I used VASP with LDA to calculate the density and lattice parameter a of 11 crystals with the diamond structure, and the table lists the results.

```
crystal  density (g/cm³)  a (Å)
P                   2.71  5.337
Si                  2.37  5.403
Rb                  1.19  9.843
Au                 12.36  5.957
S                   2.38  5.636
Te                  4.93  7.004
Lu                  6.87  6.969
As                  4.66  5.976
In                  5.63  6.470
K                   0.68  9.158
B                   2.23  4.004
```

Among these crystals, the lattice parameter a reaches its maximum of 9.843 Å for Rb and its minimum of 4.004 Å for B. In this table, the density and the lattice parameter a show no clear relation to each other.

With LDA, volumes are usually slightly underestimated, which makes the densities slightly too high.